Computed surface energy and mean nearest-neighbour distance for a set of films with (001) faces that contain gold

LAMMPS calculations at the EAM level supplied the surface energy and mean nearest-neighbour distance of the 8 films with (001) faces that contain gold collected here.

| crystal | crystal structure | film | surface energy (J/m²) | mean nearest-neighbour distance (Å) |
|---|---|---|---|---|
| Au2Pd(001) | Cmcm | 10.3 Å | 1.2 | 2.771 |
| Au(001) | fcc | 10.3 Å | 0.6 | 2.876 |
| Au4Pd(001) | C2/m | 12.0 Å | 1.1 | 2.761 |
| Ta8Au(001) | I4/mmm | 3.4 Å | 2.3 | 2.691 |
| AuPd(001) | P2/m | 18.4 Å | 1.2 | 2.777 |
| Cu5Au(001) | P2/m | 12.8 Å | 1.3 | 2.554 |
| Ag3Au(001) | C2/m | 4.9 Å | 1.1 | 2.746 |
| Ag2Au3(001) | Immm | 7.2 Å | 0.9 | 2.787 |

Cu5Au(001) has the smallest mean nearest-neighbour distance in the set, 2.554 Å, while that of Au(001) is the largest, at 2.876 Å. Crystals with a higher surface energy tend to have a smaller mean nearest-neighbour distance. The rule does not hold for every pair. Au2Pd(001) has a higher surface energy than Ag3Au(001) (1.2 J/m² against 1.1 J/m²), yet a larger mean nearest-neighbour distance (2.771 Å against 2.746 Å).